**Volume per atom and density across crystals that contain ruthenium**

This table gives calculated volume per atom and density for 14 crystals that contain ruthenium. The calculations used PBE and were run in VASP. Unlike the other columns, the mean atomic mass needs no calculation. The formula gives it.

| crystal | structure | mean atomic mass (u) | volume per atom (Å³) | density (g/cm³) |
|---|---|---|---|---|
| Cu3Ru | Fm-3m | 72.9 | 12.7 | 9.5 |
| CoRu5 | P-6m2 | 94.0 | 13.4 | 11.7 |
| NbRu3C | P-6m2 | 81.6 | 14.0 | 9.7 |
| Ir5Ru | P-3m1 | 177.0 | 14.4 | 20.4 |
| RuOs2 | cubic Laves | 160.5 | 15.3 | 17.4 |
| InRu3 | Fm-3m | 104.5 | 15.5 | 11.2 |
| IrRuSi3 | P4/mmm | 75.5 | 15.7 | 8.0 |
| KRu4O | F-43m | 76.6 | 16.7 | 7.6 |
| Hf2RuGe3 | P4/mmm | 112.7 | 16.9 | 11.1 |
| Ru4Si3 | Pm-3m | 69.8 | 16.9 | 6.8 |
| RuBi | P4/mmm | 155.0 | 19.6 | 13.1 |
| KRu | R-3m | 70.1 | 19.9 | 5.8 |
| RuSn3 | Fm-3m | 114.3 | 21.8 | 8.7 |
| HgPt3Ru | P4mm | 177.4 | 24.9 | 11.8 |

Ir5Ru has the highest density in the table, at 20.4 g/cm³. KRu has the lowest density, at 5.8 g/cm³. Ordering the crystals by rising mean atomic mass puts them roughly in order of rising density too. RuSn3 and CoRu5 go against this. RuSn3 has the higher mean atomic mass (114.3 u against 94.0 u), yet its density is lower (8.7 g/cm³ against 11.7 g/cm³). RuSn3 is the less dense of the two although its atoms are heavier. The reason is that they take up more room, 21.8 Å³ per atom against 13.4 Å³ for CoRu5. Ir5Ru and HgPt3Ru have nearly the same mean atomic mass (177.0 u and 177.4 u) but clearly different density (20.4 g/cm³ and 11.8 g/cm³).